**The maximum shift of a host atom and defect formation energy of cobalt vacancies**

Listed below are 13 cobalt vacancies together with their maximum shift of a host atom and defect formation energy, as calculated in SevenNet at the SevenNet-0 level.

```
crystal    crystal structure                                                               defect  max. shift of a host atom (Å)  defect formation energy (eV)
CoSb3                   Im-3                                         Co vacancy, cell of 31 atoms                           0.08                           0.5
Zr4Co7Ge6              Im-3m                           Co vacancy (6-fold site), cell of 33 atoms                           0.03                           0.6
FeCo6Pt               P4/mmm                 Co vacancy (next to 8 Co and 4 Pt), cell of 31 atoms                           0.06                           0.6
Ti2CoIr               P4/mmm                                         Co vacancy, cell of 31 atoms                           0.19                           0.8
Co                       fcc                                         Co vacancy, cell of 26 atoms                           0.02                           0.9
V2CoNiSi2              P-4m2                                         Co vacancy, cell of 23 atoms                           0.41                           0.9
VCoSi                  I-4m2  Co vacancy, −1% biaxial strain in the (001) plane, cell of 23 atoms                           0.35                           1.0
Co4Si3Ge                  R3           Co vacancy (next to 6 Co, 1 Ge and 6 Si), cell of 31 atoms                           0.12                           1.1
CoRh                    R-3m                                         Co vacancy, cell of 31 atoms                           0.02                           1.1
AlFe2Co               P4/mmm                                         Co vacancy, cell of 31 atoms                           0.11                           1.2
AlCoCu                  P3m1                                         Co vacancy, cell of 26 atoms                           0.07                           1.3
CoSi                   P2_13                                         Co vacancy, cell of 31 atoms                           0.09                           1.3
Co5NiS8                F-43m                           Co vacancy (6-fold site), cell of 27 atoms                           0.11                           2.2
```

If we separate out the 4 crystals that contain silicon, their mean maximum shift of a host atom comes to 0.24 Å, compared with 0.08 Å for the rest. Across the table, the maximum shift of a host atom does not follow the defect formation energy in any clear way.

Defect energies are for neutral defects, with atoms exchanged with the pure elements.